Crystals of space group R-3m: mean nearest-neighbour distance and density of states near the Fermi level from calculation

The table below lists the mean nearest-neighbour distance and density of states near the Fermi level of 12 crystals of space group R-3m, all calculated with vdW-DF-cx in SIESTA 5.4.2.

```
crystal,mean nearest-neighbour distance (Å),DOS within 0.2 eV of the Fermi level (states/eV per atom)
HfTa2Nb2N5,2.202,0.41
CrPC,2.070,0.70
ZrTa2Nb2N5,2.203,0.42
TiTa2Nb2N5,2.175,0.46
CoNiSi4,2.310,0.19
CaLi4HgSn2,2.817,0.33
RuMo,2.738,1.03
GaInP2,2.637,0.56
Lu4Ag2AuIr,2.927,0.57
In2Te3,2.972,0.28
La2TeI2,3.201,0.48
AlNiCu2,2.517,0.61
```

Across the table, densities of states near the Fermi level run from 0.19 states/eV per atom for CoNiSi4 to 1.03 states/eV per atom for RuMo. Set against each other, the densities of states near the Fermi level and mean nearest-neighbour distances of these crystals scatter without a clear pattern. Replacing one element, step by step, by the one below it in the same group lowers the density of states near the Fermi level throughout: TiTa2Nb2N5 0.46 states/eV per atom, ZrTa2Nb2N5 0.42 states/eV per atom, HfTa2Nb2N5 0.41 states/eV per atom.